Crystals of three elements, calculated band gap, effective hole mass and effective electron mass

This table holds calculated band gap, effective hole mass and effective electron mass for 9 crystals of three elements. The method is PBE, and the program is GPAW 26.7.0. Structures were relaxed beforehand with rVV10.

| crystal | structure | band gap (eV) | hole mass (mₑ) | electron mass (mₑ) |
|---|---|---|---|---|
| BeSnS2 | P-6m2 | 1.19 | 1.8 | 1.11 |
| WMoO6 | Pmc2_1 | 1.25 | 1.8 | 0.86 |
| WMoO6 | Pmn2_1 | 1.09 | 1.8 | 0.82 |
| Mo2SeS3 | P3m1 | 0.67 | 0.8 | 0.68 |
| Pb4SO3 | Pm | 1.42 | 1.4 | 0.62 |
| W2SeS3 | P3m1 | 0.88 | 0.7 | 0.46 |
| ZnPbS2 | P6_3mc | 0.90 | 0.7 | 0.32 |
| ZnPbSe2 | P6_3mc | 0.70 | 0.8 | 0.26 |
| ZnPbTe2 | P6_3mc | 0.56 | 0.9 | 0.22 |

The band gap is largest for Pb4SO3, at 1.42 eV, and smallest for ZnPbTe2, at 0.56 eV. The band gap is mostly larger where the effective electron mass is larger. Compare Mo2SeS3 with ZnPbS2. With 0.68 mₑ, Mo2SeS3 has the larger effective electron mass (against 0.32 mₑ), yet its band gap of 0.67 eV is smaller than the 0.90 eV of ZnPbS2. The tendency also fails for BeSnS2 and Pb4SO3. Although the effective electron mass of BeSnS2 is larger (1.11 mₑ against 0.62 mₑ), its band gap is smaller (1.19 eV against 1.42 eV).